Calculated values of ionisation energy and minimum direct gap for films that contain aluminium

For 13 films that contain aluminium, the table gives the ionisation energy and minimum direct gap. The values come from calculations with HSE06, carried out in VASP 6.6.1. A separate relaxation with PBEsol supplied the crystal structures.

```
crystal            crystal structure                    film  ionisation energy (eV)  minimum direct gap (eV)
AlIn2Cu3O6(100)                    –  14 Å, O at the surface                    6.53                      1.6
Al3As2P(100)                   I-4m2                   4.0 Å                    6.18                      2.9
Al2GaP3(11-20)                  P3m1                   5.8 Å                    6.08                      1.3
Al3P2N(11-20)                   P3m1                   7.2 Å                    6.02                      2.5
Al3In2P5(11-20)                  R3m                   8.0 Å                    5.98                      2.3
Al3AsP2(100)                    Imm2                   5.9 Å                    5.97                      1.2
Al2AsP(11-20)                   P3m1                  11.8 Å                    5.96                      2.3
Al3InO6(0001)                      –  9 Å, In at the surface                    5.53                      3.5
Al2GaSbAs2(11-20)               P3m1                   8.3 Å                    5.45                      1.8
AlN(110)                   rock salt                   8.6 Å                    5.37                      2.2
AlInCu2O4(11-20)               P-3m1                   7.7 Å                    5.29                      1.6
AlGa2SbAs2(010)                 Imm2                   8.3 Å                    5.20                      1.7
AlGaSbP(11-20)                  P3m1                  12.3 Å                    5.11                      1.4
```

In these data, the minimum direct gap and the ionisation energy appear unrelated. The 3 crystals that contain antimony have a mean ionisation energy of 5.25 eV. The others average 5.89 eV. The ionisation energy is highest for AlIn2Cu3O6(100) (6.53 eV). It is lowest for AlGaSbP(11-20) (5.11 eV).